### Calculated surface energy and minimum direct gap of films that contain sodium

Listed below are 12 films that contain sodium with their surface energy and minimum direct gap. All values were calculated with PBE in SIESTA 5.4.2.

| crystal | crystal structure | film | surface energy (J/m²) | minimum direct gap (eV) |
|---|---|---|---|---|
| CsNaCl2(11-20) | R-3m | 11.1 Å | 0.223 | 4.38 |
| NaNbO3(10-11) | R-3 | 8.9 Å | 0.656 | 3.89 |
| NaYO2(11-20) | R-3m | 3.4 Å | 1.169 | 3.01 |
| Na2Se(110) | antifluorite | 4.8 Å | 0.338 | 2.45 |
| CsNa2BO3(100) | Pmmn | 11.7 Å | 0.669 | 2.41 |
| NaGe2N3(110) | Cmc2_1 | 15.1 Å | 1.059 | 2.22 |
| Na4SnS4(001) | P-42_1c | 14.0 Å | 0.380 | 2.06 |
| NaSbSeS(11-20) | R3m | 4.1 Å | 0.182 | 2.03 |
| NaBeAs(11-20) | P6_3/mmc | 3.8 Å | 0.892 | 1.87 |
| Na2O(111) | antifluorite | 19.2 Å | 0.384 | 1.74 |
| NaS(10-10) | P-62m | 4.4 Å | 0.431 | 1.68 |
| NaBiTe2(11-20) | R-3m | 6.8 Å | 0.497 | 0.45 |

In this table, the surface energy does not follow the minimum direct gap in any clear way. The mean surface energy is 0.331 J/m² among the 3 crystals that contain sulfur and 0.654 J/m² among the others.